Calculated band gaps for crystals that contain scandium

This entry records band gaps of 11 crystals that contain scandium. The values were calculated with PBEsol, using FLEUR MaX-R8.1. The crystal structures had been relaxed with r2SCAN beforehand. Mean atomic masses were taken from the formulas and were not a result of the calculations. Calculations of this kind do not show whether all of these crystals can be made, and some of them exist only on paper.

| crystal | band gap (eV) | mean atomic mass (u) |
|---|---|---|
| Y6ScGaN8 (P2/m) | 0.274 | 47.5 |
| LaScBr4Cl2 (Pm) | 2.354 | 71.8 |
| ScAg (CsCl type) | 0.000 | 76.4 |
| ScPO4 (Cmmm) | 1.134 | 23.3 |
| Sc2In2Sb3F3 (C2) | 0.000 | 74.2 |
| Sc3InN4 (C2/m) | 0.920 | 38.2 |
| ScN (rock salt) | 0.000 | 29.5 |
| ScInN2 (P3m1) | 1.385 | 46.9 |
| Sr2ScNbO6 (P4/mmm) | 0.791 | 40.9 |
| Sc3InN4 (Pm-3m) | 0.415 | 38.2 |
| ScInCu2O4 (C2/m) | 1.164 | 43.9 |

The data gave no sign of a clear link between band gap and mean atomic mass.